Substitution energy and distance to the site's neighbours of gold-doped crystals from calculation

Using the unnamed code with r2SCAN, we calculated the substitution energy and distance to the site's neighbours of 9 gold-doped crystals, and the results are collected in the table.

| crystal | crystal structure | defect | substitution energy (eV) | mean distance to neighbours (Å) |
|---|---|---|---|---|
| CdCuAgSiTe4 | I-4 | Au-doped, cell of 40 atoms | 1.121 | 2.755 |
| ZnTe | wurtzite | Au-doped, cell of 36 atoms | 1.640 | 2.710 |
| CaPd5 | P6/mmm | Au-doped, cell of 36 atoms | -0.260 | 2.709 |
| CdSe | zinc blende | Au-doped, cell of 32 atoms | 2.504 | 2.591 |
| Al2CoCu | Cmmm | Au-doped, cell of 36 atoms | 0.143 | 2.541 |
| ZnIn2SnAs4 | I-42m | Au-doped, cell of 32 atoms | 1.326 | 2.527 |
| InGaZnO4 | R3m | Au-doped, cell of 28 atoms | 5.152 | 2.222 |
| MnNiHO3 | Cmc2_1 | Au-doped, cell of 24 atoms | 5.066 | 2.154 |
| Si3N4 | P31c | Au-doped, cell of 28 atoms | 10.273 | 2.080 |

At 10.273 eV, the substitution energy of Au-doped Si3N4 is the highest listed. Au-doped CaPd5 sits at the other end with -0.260 eV. Across the table, substitution energy mostly falls as distance to the site's neighbours increases, so a larger distance to the site's neighbours tends to mean a lower substitution energy. Au-doped ZnTe and Au-doped Al2CoCu run against this tendency: Au-doped ZnTe has the larger distance to the site's neighbours of the two (2.710 Å against 2.541 Å), yet its substitution energy is higher (1.640 eV against 0.143 eV).

Neutral defects only, with energies for atoms exchanged with the pure elements.